The following table holds calculated values. It gives the net spin moments per atom outside the frozen 4f shells for 6 crystals that contain dysprosium. The calculations used r2SCAN in VASP. All structures had already been relaxed with PBE+U. This is a different method from the one used for the values. The column for mean atomic mass needs no calculation. It is taken from the chemical formula.

\begin{tabular}{lrrr}
\hline
crystal & structure & net moment per atom, without frozen 4f (μB) & mean atomic mass (u) \\
\hline
DyCoO3 & Pnma & 0.00 & 54 \\
DyFeO3 & Pnma & 0.00 & 53 \\
DyCo3Ni4O12 & Im-3 & 0.10 & 38 \\
DyNiO3 & Pnma & 0.20 & 54 \\
SrDy2MnO5 & P4/mbm & 0.33 & 61 \\
Dy2Cr2O7 & I4\_1/a & 0.36 & 49 \\
\hline
\end{tabular}

Knowing the net spin moment per atom outside the frozen 4f shells of a crystal here says little about its mean atomic mass.